The table below lists the effective hole mass, band gap and effective electron mass of 18 crystals that contain tellurium, calculated with PBEsol in VASP 6.6.1.

| crystal | structure | hole mass (mₑ) | band gap (eV) | electron mass (mₑ) |
|---|---|---|---|---|
| La2TeO6 | R-3 | 1.843 | 3.7 | 0.92 |
| Mg4TeSe2S | I-42m | 0.594 | 2.4 | 0.20 |
| Tl2TeO3 | C2/m | 0.993 | 2.2 | 0.53 |
| Al2Te3 | I4_1md | 0.372 | 1.6 | 0.36 |
| Mg8TeSe4S3 | R-3m | 0.359 | 1.3 | 0.29 |
| Zn4TeSeS2 | I-42m | 0.260 | 1.2 | 0.13 |
| Mg2Cd2TeSeS2 | Cmm2 | 0.340 | 1.2 | 0.16 |
| Zn4CdTe5 | R3m | 0.222 | 0.9 | 0.08 |
| NaBiTe2 | R3m | 0.291 | 0.9 | 0.36 |
| Mg4TeSe2S | P2/m | 0.329 | 0.8 | 0.26 |
| K3NaIn4Te8 | P422 | 0.537 | 0.8 | 0.23 |
| Rb2MnTe2 | Ibam | 0.664 | 0.8 | 4.69 |
| Ba4GeTe4Se | R3m | 0.459 | 0.7 | 0.35 |
| Zn4TeSe3 | Amm2 | 0.207 | 0.7 | 0.09 |
| Pb5Te2SeS2 | R3m | 1.099 | 0.7 | 0.66 |
| NaLiIn2Te4 | I422 | 0.435 | 0.5 | 0.20 |
| PbTe | zinc blende | 0.419 | 0.4 | 0.47 |
| CdSnTeS | P3m1 | 0.351 | 0.4 | 0.39 |

Of all crystals in the table, Rb2MnTe2 has the largest effective electron mass (4.69 mₑ), and Zn4CdTe5 has the smallest effective electron mass (0.08 mₑ). Crystals with a larger effective electron mass tend to have a larger effective hole mass as well.

One exception is CdSnTeS, whose effective electron mass of 0.39 mₑ is larger than the 0.20 mₑ of Mg4TeSe2S (I-42m), whilst its effective hole mass, 0.351 mₑ, is smaller than 0.594 mₑ. Likewise, NaBiTe2 has a larger effective electron mass than NaLiIn2Te4 (0.36 mₑ and 0.20 mₑ), although the effective hole mass of NaBiTe2, 0.291 mₑ, is smaller than the 0.435 mₑ found for NaLiIn2Te4.